This data set lists the elastic constant C12, static permittivity, maximum zone-centre phonon frequency without LO shift and transverse speed of sound of 12 crystals that contain sodium. All values were calculated with PBEsol in VASP.

| crystal | structure | C12 (GPa) | static relative permittivity | max. phonon at Γ, no LO shift (cm⁻¹) | transverse speed of sound (km/s) |
|---|---|---|---|---|---|
| NaPF6 | R-3 | −3 | 4 | 803 | 1.857 |
| KNaSe | P4/nmm | 15 | 7 | 195 | 2.087 |
| Na2HCl | R-3m | 17 | 9 | 656 | 2.735 |
| NaLi5P2 | P3m1 | 20 | 12 | 460 | 4.197 |
| NaTlGeF6 | F-43m | 24 | 8 | 590 | 1.770 |
| NaLi2P | Heusler | 24 | 15 | 350 | 3.993 |
| NaLiS | P6_3/mmc | 29 | 19 | 442 | 3.440 |
| NaInS2 | R-3m | 37 | 15 | 284 | 2.770 |
| NaSbN2 | R-3m | 73 | 15 | 572 | 3.639 |
| NaTaO3 | P4/mbm | 73 | 319 | 909 | 4.054 |
| NaNbO3 | R3c | 77 | 53 | 905 | 3.436 |
| NaSbO3 | R-3 | 94 | 8 | 642 | 2.774 |

Of the crystals listed, NaTlGeF6 has the lowest transverse speed of sound (1.770 km/s) and NaLi5P2 the highest (4.197 km/s). Sorting the table by static permittivity shows that the transverse speed of sound is mostly higher where the static permittivity is higher, though not in every case. One counter-example is NaNbO3, whose static permittivity of 53 is higher than the 12 of NaLi5P2. Even so, its transverse speed of sound is lower, at 3.436 km/s compared with 4.197 km/s. The 3 crystals that contain lithium have a mean transverse speed of sound of 3.877 km/s. For the remaining entries the mean is 2.791 km/s.